**Maximum gap near the Fermi level and change in volume per atom of fluorine-doped crystals**

For 20 fluorine-doped crystals, the table reports the maximum gap near the Fermi level and change in volume per atom. These are calculated values: the unnamed code was used with r2SCAN throughout.

```
crystal    crystal structure                                                              defect  max. gap near the Fermi level (eV)  change in volume (%)
AlHO2                   Pa-3                                           F-doped, cell of 32 atoms                                4.12                   7.1
Mg2ZnO3                P-3m1                                           F-doped, cell of 24 atoms                                3.07                   3.4
MgZnO2                P4/mmm                                           F-doped, cell of 32 atoms                                1.99                   2.8
SnP2O7                   P-1                                           F-doped, cell of 40 atoms                                2.78                   2.1
MnIn2O4               spinel                                           F-doped, cell of 28 atoms                                0.71                   2.0
MnHO2                 P2_1/c                                           F-doped, cell of 32 atoms                                0.68                   1.8
SiO2                  P6_322                                           F-doped, cell of 36 atoms                                5.40                   1.8
ZnO                 wurtzite                                           F-doped, cell of 36 atoms                                1.14                   1.7
Li2GeO3               Cmc2_1                                           F-doped, cell of 36 atoms                                2.08                   1.4
Zn3CdO4                 P3m1                                           F-doped, cell of 48 atoms                                0.23                   1.1
HfO2                  Pca2_1                                           F-doped, cell of 24 atoms                                4.84                   1.0
SrTiO3                P4/mmm  F-doped, +1.5% biaxial strain in the (001) plane, cell of 30 atoms                                2.39                   0.9
KTaO3       cubic perovskite                                           F-doped, cell of 35 atoms                                2.72                   0.8
Ba2LaTaO6                R-3                                           F-doped, cell of 30 atoms                                4.25                   0.8
CaCO3                   R-3c                                           F-doped, cell of 40 atoms                                4.52                   0.3
Ta2O5                   Cmmm  F-doped, +1.5% biaxial strain in the (001) plane, cell of 28 atoms                                2.81                  -0.2
WO3                  P-42_1m                                           F-doped, cell of 32 atoms                                1.22                  -0.3
KNbO3                   Amm2                                           F-doped, cell of 40 atoms                                2.04                  -0.7
CuMoO4                   P-1                                           F-doped, cell of 24 atoms                                0.25                  -1.1
BaTiO3                   R3m                                           F-doped, cell of 35 atoms                                2.30                  -1.2
```

The maximum gap near the Fermi level ranges from 0.23 eV for F-doped Zn3CdO4 to 5.40 eV for F-doped SiO2. The change in volume per atom does not follow the maximum gap near the Fermi level in any clear way here.